# Table of density, mean nearest-neighbour distance and lattice parameter c for crystals of space group I4/mcm that contain tellurium

Each row is one of 10 crystals of space group I4/mcm that contain tellurium. The columns give the density, mean nearest-neighbour distance and lattice parameter c. These were calculated in MACE with MACE-MPA-0.

\begin{tabular}{lrrr}
\hline
crystal & density (g/cm³) & mean nearest-neighbour distance (Å) & c (Å) \\
\hline
NaAlTe2 & 4.279 & 2.87 & 6.9044 \\
NaScTe2 & 4.288 & 2.99 & 7.3810 \\
GaInTe2 & 5.812 & 2.87 & 6.9019 \\
InTlTe2 & 6.807 & 3.06 & 7.3518 \\
GaTe & 5.710 & 2.86 & 6.8079 \\
CdPbTe2 & 7.662 & 3.05 & 7.5685 \\
InTe & 5.945 & 3.06 & 7.3031 \\
NaInTe2 & 5.033 & 3.04 & 7.3232 \\
GaTlTe2 & 6.739 & 2.89 & 6.9871 \\
AlGaTe2 & 5.037 & 2.83 & 6.7057 \\
\hline
\end{tabular}

The lattice parameter c ranges from 6.7057 Å for AlGaTe2 to 7.5685 Å for CdPbTe2. The lattice parameter c and the mean nearest-neighbour distance tend to rise together. A larger lattice parameter c mostly goes with a larger mean nearest-neighbour distance.

The tendency does not hold for NaScTe2 and InTe. The lattice parameter c of NaScTe2 is larger (7.3810 Å, against 7.3031 Å for InTe). Its mean nearest-neighbour distance is smaller (2.99 Å, against 3.06 Å). Mean lattice parameter c of the 4 crystals that contain gallium: 6.8506 Å. Mean lattice parameter c of the others: 7.3053 Å.